**Table of volume per atom, bulk modulus and elastic constant C13 across crystals that contain tin**

Using PBEsol in VASP, we computed the volume per atom, bulk modulus and elastic constant C13 of 8 crystals that contain tin. The table summarizes what came out.

| crystal | structure | volume per atom (Å³) | bulk modulus (GPa) | C13 (GPa) |
|---|---|---|---|---|
| SiSnC2 | P6_3mc | 13.0 | 170.4 | 65 |
| Sr2NbSnO6 | P4/mmm | 13.4 | 124.5 | 55 |
| Cu3Pd3Sn2 | P-6m2 | 14.9 | 151.7 | 118 |
| BaSnF6 | R-3m | 15.0 | 55.0 | 29 |
| Li2ZnSnS4 | I-42m | 20.8 | 45.2 | 33 |
| Be2GeSnAs4 | I-4 | 20.8 | 70.8 | 47 |
| MgSnSeS | R3m | 22.2 | 63.3 | 47 |
| Na2BeSnSe4 | I-42m | 26.1 | 36.9 | 24 |

The table shows a positive tendency between bulk modulus and elastic constant C13. A higher bulk modulus mostly comes with a higher elastic constant C13. SiSnC2 and Cu3Pd3Sn2 go against this tendency. The bulk modulus of SiSnC2 (170.4 GPa) is higher than that of Cu3Pd3Sn2 (151.7 GPa), yet its elastic constant C13 (65 GPa) is lower than the elastic constant C13 of Cu3Pd3Sn2 (118 GPa). Of the crystals listed, SiSnC2 has the highest bulk modulus (170.4 GPa) and Na2BeSnSe4 has the lowest bulk modulus (36.9 GPa).

These results do not establish that each crystal can be made. Some of them exist only as calculated structures.